Calculations with PBEsol in VASP provided the density of states near the Fermi level and distance to the site's neighbours of 14 point defects in crystals that contain copper, which are presented in the following table.

<table>
<tr><th>crystal</th><th>crystal structure</th><th>defect</th><th>DOS within 0.4 eV of the Fermi level (states/eV per atom)</th><th>mean distance to neighbours (Å)</th></tr>
<tr><td>Al7CuRu8</td><td>I4/mmm</td><td>In-doped, cell of 32 atoms</td><td>0.84</td><td>2.649</td></tr>
<tr><td>Fe2Co3Cu3</td><td>P-4m2</td><td>8.33% Ni</td><td>0.81</td><td>2.487</td></tr>
<tr><td>BaCuO2</td><td>Cmcm</td><td>12.5% N</td><td>0.30</td><td>1.829</td></tr>
<tr><td>CuS</td><td>P6_3/mmc</td><td>16.7% Ag</td><td>0.32</td><td>2.222</td></tr>
<tr><td>ZnCuO2</td><td>R3m</td><td>25% In</td><td>0.49</td><td>2.067</td></tr>
<tr><td>NiCu8Pt3</td><td>Pmmm</td><td>6.25% Co</td><td>0.67</td><td>2.572</td></tr>
<tr><td>Ba2CuH6</td><td>Cmce</td><td>4.17% O</td><td>0.17</td><td>1.936</td></tr>
<tr><td>LaCu4Pd</td><td>R3m</td><td>In-doped, cell of 24 atoms</td><td>0.44</td><td>2.844</td></tr>
<tr><td>Sr3Fe2CuO6</td><td>Pmmm</td><td>16.7% As</td><td>0.51</td><td>2.255</td></tr>
<tr><td>Al4NiCuW2</td><td>P4/mmm</td><td>12.5% Nb</td><td>0.75</td><td>2.746</td></tr>
<tr><td>Al4NiCu3</td><td>P4/mmm</td><td>25% In</td><td>0.24</td><td>2.878</td></tr>
<tr><td>In4CuAg</td><td>I422</td><td>Pt-doped, cell of 24 atoms</td><td>0.37</td><td>2.795</td></tr>
<tr><td>Al6CuPt</td><td>P4/mmm</td><td>In-doped, cell of 32 atoms</td><td>0.36</td><td>2.934</td></tr>
<tr><td>Fe2CuO4</td><td>spinel</td><td>Au-doped, cell of 28 atoms</td><td>0.80</td><td>2.107</td></tr>
</table>

Within this set, the density of states near the Fermi level offers no reliable guide to the distance to the site's neighbours. In-doped Al6CuPt shows the largest distance to the site's neighbours in the set, 2.934 Å, while the smallest distance to the site's neighbours, 1.829 Å, is found for BaCuO2 with 12.5% N.